We compute the density of states near the Fermi level and maximum atomic spin moment of 8 films that contain ruthenium with r2SCAN, using the unnamed code, and collect the results in the table.

```
crystal	crystal structure	film	DOS within 0.2 eV of the Fermi level (states/eV per atom)	max. spin moment of an atom (μB)
Zn2CdRu(100)	–	7 Å, Cd at the surface	0.37	0.96
LiZn2Ru(100)	–	7 Å, Li at the surface	0.40	0.98
TiRuO4(010)	Cmmm	13.2 Å	0.33	1.12
Zn2AgRu(100)	–	7 Å, Ag at the surface	0.41	1.27
Al5CoRu4(110)	P4/mmm	6.3 Å	0.72	1.39
Ta10CoRuMo8(110)	–	9 Å, Ru at the surface	0.67	1.57
Al4Co3Ni2Ru3(100)	P2/m	12.1 Å	0.75	1.63
FeRu2Pb(110)	Heusler	8.8 Å	0.72	3.32
```

At 0.75 states/eV per atom, the density of states near the Fermi level of Al4Co3Ni2Ru3(100) exceeds that of every other crystal here, and at 0.33 states/eV per atom, the density of states near the Fermi level of TiRuO4(010) falls below all the rest. A larger maximum atomic spin moment tends to go with a higher density of states near the Fermi level in this set. One exception involves TiRuO4(010) and Zn2CdRu(100). The maximum atomic spin moment of TiRuO4(010) is larger (1.12 μB against 0.96 μB), but its density of states near the Fermi level is lower (0.33 states/eV per atom against 0.37 states/eV per atom). Averaged over the 3 crystals that contain cobalt, the density of states near the Fermi level comes to 0.71 states/eV per atom, against 0.45 states/eV per atom for the rest.